The table lists band gap and effective hole mass for 15 crystals that contain silicon, calculated with mBJ in VASP. All structures were relaxed with r2SCAN before these calculations. Mean atomic masses come from the chemical formulas, not from the calculations.

| crystal | band gap (eV) | hole mass (mₑ) | mean atomic mass (u) |
|---|---|---|---|
| SiC (R3m) | 2.9 | 0.6 | 20.05 |
| TiSi2GeO8 (P-1) | 3.1 | 1.7 | 25.39 |
| Mg3CdSi2Ge2N8 (P1) | 3.6 | 1.4 | 31.18 |
| LuAlSi2O7 (C2/c) | 6.2 | 3.5 | 33.65 |
| SiGe2SnO8 (Cmmm) | 3.6 | 1.8 | 35.00 |
| HfTi2SiO8 (Pmmm) | 2.5 | 2.7 | 35.86 |
| HfSi2GeO8 (Pmmm) | 3.5 | 2.4 | 36.27 |
| Si5Ge2SnC4 (R3) | 1.1 | 0.4 | 37.70 |
| Si10GeSn (Pm) | 0.8 | 0.3 | 39.35 |
| HfSiGe2O8 (Pmmm) | 3.4 | 2.2 | 39.99 |
| LiCdAgSiS4 (I-4) | 2.8 | 1.4 | 47.94 |
| NaCdAgSiS4 (I-4) | 2.8 | 1.8 | 49.95 |
| Si7Ge4Sn (Cm) | 0.7 | 0.2 | 50.49 |
| SiGe5 (Imm2) | 1.0 | 0.1 | 65.21 |
| TaIrSi (half-Heusler) | 1.0 | 0.7 | 133.75 |

The effective hole mass is largest for LuAlSi2O7, at 3.5 mₑ, and smallest for SiGe5, at 0.1 mₑ. As a rule, where the band gap is larger, the effective hole mass is larger too. Compare Mg3CdSi2Ge2N8 with HfTi2SiO8: the band gap of Mg3CdSi2Ge2N8 is larger at 3.6 eV (against 2.5 eV), but its effective hole mass of 1.4 mₑ is smaller than the 2.7 mₑ of HfTi2SiO8. The 6 crystals that contain oxygen have a mean effective hole mass of 2.4 mₑ, the rest 0.8 mₑ.